This table covers 12 point defects in crystals that contain sulfur. It shows maximum shift of a host atom and outward shift of the neighbours. These were computed with r2SCAN+D3(BJ), using VASP 6.6.1.

| crystal | crystal structure | defect | max. shift of a host atom (Å) | mean outward shift of neighbours (Å) |
|---|---|---|---|---|
| HfSeS | Cm | Hf vacancy (next to 3 S and 3 Se), cell of 26 atoms | 2.0 | -0.266 |
| HfTeS2 | P2_1/m | Te vacancy, cell of 31 atoms | 0.9 | -0.410 |
| SbAsS3 | C2/m | Sb vacancy, cell of 29 atoms | 0.8 | 0.118 |
| Sn4SeS7 | P3m1 | S vacancy (site 2 of 7), cell of 35 atoms | 0.6 | 0.064 |
| Hf2TiS6 | C2/m | S vacancy (next to 1 Hf and 2 Ti), cell of 26 atoms | 0.4 | 0.339 |
| Mo4Se5S3 | Cm | Se-on-Mo antisite (site 4 of 4), cell of 24 atoms | 0.2 | 0.100 |
| Bi4Te3S3 | R3m | Te-on-Bi antisite (site 3 of 4), cell of 30 atoms | 0.1 | 0.005 |
| Mo2Se3S | P3m1 | Mo vacancy (next to 3 S and 3 Se), cell of 23 atoms | 0.1 | -0.002 |
| Ta2WMoS8 | Pmm2 | Ta vacancy (site 2 of 2), cell of 23 atoms | 0.1 | 0.051 |
| NbW2MoS8 | Pmm2 | S-on-W antisite (site 1 of 2), cell of 24 atoms | 0.1 | 0.044 |
| TiWMoS6 | P3m1 | Mo-on-Ti antisite, cell of 36 atoms | 0.0 | -0.012 |
| TiMoS4 | P-6m2 | Ti-on-Mo antisite, cell of 24 atoms | 0.0 | -0.001 |

In this table, maximum shift of a host atom and outward shift of the neighbours show no clear relation. The outward shift of the neighbours ranges from -0.410 Å for the Te vacancy in HfTeS2 to 0.339 Å for the S vacancy in Hf2TiS6.